For 7 films that contain tellurium, the ionisation energy, electron affinity and band gap have been calculated with PBEsol, using VASP. The results are collected in the table below. Structural relaxation had been carried out in advance with PBE, and the resulting geometries were used as given.

| crystal | crystal structure | film | ionisation energy (eV) | electron affinity (eV) | band gap (eV) |
|---|---|---|---|---|---|
| MgCdTe2(11-20) | P3m1 | 9.3 Å | 5.7 | 3.760 | 1.94 |
| CdPbTeS(11-20) | R3m | 6.4 Å | 5.1 | 3.292 | 1.80 |
| ZnCdHgTe3(010) | Cm | 4.6 Å | 5.3 | 3.631 | 1.71 |
| KScTeS(11-20) | R3m | 8.1 Å | 4.5 | 2.896 | 1.57 |
| Cd5Te2Se2S(11-20) | R3m | 8.9 Å | 5.6 | 4.318 | 1.28 |
| Sc2GeTe4(100) | I-4m2 | 8.9 Å | 4.8 | 4.244 | 0.57 |
| TlAgTe(010) | Pnma | 4.9 Å | 3.8 | 3.249 | 0.51 |

On the whole, ionisation energy and band gap move in the same direction across the table, although individual crystals depart from this. One departure from the trend concerns Cd5Te2Se2S(11-20) and CdPbTeS(11-20). With an ionisation energy of 5.6 eV, Cd5Te2Se2S(11-20) lies above CdPbTeS(11-20) at 5.1 eV, but its band gap, 1.28 eV, is smaller than that of CdPbTeS(11-20), 1.80 eV. The largest band gap in the table belongs to MgCdTe2(11-20) (1.94 eV), the smallest to TlAgTe(010) (0.51 eV). Taking separately the 4 crystals that contain cadmium, one obtains a mean band gap of 1.68 eV. The other crystals give a mean of 0.88 eV.